## Crystals of space group Amm2: longitudinal speed of sound, Debye temperature and minimum direct gap

Listed are 9 crystals of space group Amm2 together with their longitudinal speed of sound, Debye temperature and minimum direct gap. The values were calculated in the unnamed code with r2SCAN.

| crystal | longitudinal speed of sound (km/s) | elastic Debye temperature (K) | minimum direct gap (eV) |
|---|---|---|---|
| MgZnSi4O10 | 9.0 | 754.56 | 5.3 |
| Sr2ZrTiO6 | 6.8 | 525.13 | 3.6 |
| Mg2ZnCdO4 | 5.9 | 361.51 | 2.1 |
| ScTaPb2O6 | 4.6 | 341.17 | 3.4 |
| Al4AsP3 | 7.5 | 513.71 | 1.8 |
| Ga4SbAsP2 | 5.3 | 361.76 | 0.5 |
| In4As3P | 4.3 | 260.37 | 0.3 |
| Al4SiSnO10 | 9.0 | 745.28 | 4.5 |
| WMoO6 | 6.2 | 452.51 | 1.9 |

In general, a larger minimum direct gap goes together with a higher Debye temperature in this set, although the relation is not strict. One departure from this pattern concerns ScTaPb2O6 and Al4AsP3. The minimum direct gap of ScTaPb2O6 is larger (3.4 eV against 1.8 eV), while its Debye temperature is lower (341.17 K against 513.71 K). The largest minimum direct gap in the table belongs to MgZnSi4O10 (5.3 eV), the smallest to In4As3P (0.3 eV). A mean minimum direct gap of 0.9 eV is found for the 3 entries that contain phosphorus, compared with 3.5 eV for the rest of the table.